The table lists the density of states near the Fermi level and defect formation energy of 17 point defects in crystals that contain silicon, calculated with r2SCAN in GPAW 26.7.0.

```
crystal     crystal structure                                                           defect  DOS within 0.4 eV of the Fermi level (states/eV per atom)  defect formation energy (eV)
Si4GeSn3                P-43m                                     Si vacancy, cell of 31 atoms                                                        0.2                          2.07
W2MoSi4Ge2               Fmm2  Si vacancy (next to 2 Ge, 3 Mo, 3 Si and 2 W), cell of 26 atoms                                                        0.3                          2.44
Ti4Si3Ge                 Fmmm       Si vacancy (next to 2 Ge, 2 Si and 8 Ti), cell of 31 atoms                                                        0.6                          1.88
SiGeSn                   P3m1                      Sn vacancy (next to 4 Ge), cell of 23 atoms                                                        0.3                          2.71
W3MoSi7Ge                Pmm2                       Si vacancy (site 4 of 5), cell of 23 atoms                                                        0.3                          2.74
TaSiC2                   P3m1                                     Ta vacancy, cell of 35 atoms                                                        0.2                          2.55
TiSi                     Pnma                                 C interstitial, cell of 33 atoms                                                        0.4                          1.75
Si3C                     P3m1                        C vacancy (site 1 of 2), cell of 31 atoms                                                        0.1                          3.44
Si3GeSnC3                P3m1                       Si vacancy (next to 4 C), cell of 31 atoms                                                        0.2                          4.15
WMoSi4                 P2_1/m        Si vacancy (next to 3 Mo, 5 Si and 2 W), cell of 23 atoms                                                        0.4                          2.98
Si2GeSnC2                P3m1                                     Ge vacancy, cell of 23 atoms                                                        0.2                          0.79
TaSi2                  P6_222                                 C interstitial, cell of 28 atoms                                                        0.3                          3.60
Nb2MoSi6                 C222                                     Mo vacancy, cell of 35 atoms                                                        0.3                          3.68
BaSi2               CdI2 type                                Au interstitial, cell of 28 atoms                                                        0.3                          1.54
TiTa2WSi4                Pmm2        Ta vacancy (next to 6 Si, 2 Ta and 4 W), cell of 31 atoms                                                        0.5                          2.18
Si2GeC                    R3m                               C-on-Ge antisite, cell of 28 atoms                                                        0.1                         -1.19
TiIrSi2                Pmc2_1                                     Ir vacancy, cell of 31 atoms                                                        0.5                          1.72
```

The highest and lowest values of the defect formation energy are those of the Si vacancy in Si3GeSnC3 (4.15 eV) and the C-on-Ge antisite in Si2GeC (-1.19 eV). Among the crystals listed, the defect formation energy gives no clear indication of the density of states near the Fermi level. All defects are neutral, and their energies refer to atoms exchanged with the pure elements.